### Calculated volume per atom and density of crystals of space group P3m1

We report here the volume per atom and density of 9 crystals of space group P3m1, each calculated with PBEsol in the unnamed plane-wave code. Not all of these crystals are necessarily accessible, since calculations of this kind do not address whether they can be made, and some exist only on paper.

```
crystal	volume per atom (Å³)	density (g/cm³)
HfMo5CN5	10.147	10.096
MnCo2Ni	10.244	9.381
B3SbAsN	12.535	5.368
GeSnPb3C3	20.675	8.523
MgZnSeS	22.529	3.699
YScIn4As5N	26.518	5.123
Al2InSb2As	28.734	4.693
Cd3Te2S	30.833	5.606
K2GeSnSb2	33.632	4.222
```

- A higher density mostly goes together with a smaller volume per atom.
- One departure from this trend involves Cd3Te2S and MgZnSeS: although the density of Cd3Te2S is higher (5.606 g/cm³ versus 3.699 g/cm³), its volume per atom, 30.833 Å³, is larger than that of MgZnSeS, 22.529 Å³.
- The higher density of Cd3Te2S compared with MgZnSeS, despite its larger volume per atom, follows from its mean atomic mass of 104 u against 50 u. As density equals mean atomic mass over volume per atom, the heavier atoms account for the difference.
- The volume per atom ranges from 10.147 Å³ for HfMo5CN5 to 33.632 Å³ for K2GeSnSb2.